## Crystals that contain aluminium: minimum direct gaps

Here we look at 15 crystals that contain aluminium. The table shows their minimum direct gaps. We calculated these values with PBEsol+D3(BJ), using GPAW. Keep in mind how the structures were prepared. They were relaxed earlier with PBEsol. The mean atomic mass was not computed by the program. It is simply worked out from the formula.

```
crystal            minimum direct gap (eV)  mean atomic mass (u)
AlHO2 (Pnma)                         5.963                    15
AlHS2 (Pnma)                         3.503                    23
AlP (zinc blende)                    3.184                    29
AlInO3 (R32)                         2.800                    38
Ga3AlN4 (Cm)                         2.491                    37
Al3AsP2 (P3m1)                       2.395                    36
AlHSe2 (Pnma)                        2.048                    46
Al2CdSe4 (I-4)                       2.024                    69
Al3Ga2InN6 (Cm)                      1.908                    35
AlAgS2 (I-42d)                       1.805                    50
AlGa2P3 (I-4m2)                      1.726                    43
Al2GaAsP2 (P3m1)                     1.699                    43
AlAuO2 (P6_3/mmc)                    1.698                    64
Al2GaAsP2 (I-4m2)                    1.628                    43
AlIn3As2P2 (Cm)                      0.549                    73
```

Now compare the mean atomic mass with the minimum direct gap. Crystals with a higher mean atomic mass mostly have a smaller minimum direct gap. This is a tendency, not a strict rule. Be careful with this trend. For Al2CdSe4, the mean atomic mass is 69 u and the minimum direct gap is 2.024 eV. For Al2GaAsP2 (I-4m2), the mean atomic mass is 43 u and the minimum direct gap is 1.628 eV. Here the higher mean atomic mass comes with a minimum direct gap that is larger. The same kind of exception appears with AlInO3 and Al3Ga2InN6. With 38 u, AlInO3 has the higher mean atomic mass of the two, since Al3Ga2InN6 has 35 u. Its minimum direct gap, however, is larger. It is 2.800 eV for AlInO3 and 1.908 eV for Al3Ga2InN6. Let us compare averages. The 3 crystals that contain hydrogen have a mean minimum direct gap of 3.838 eV. The rest have a mean minimum direct gap of 1.992 eV.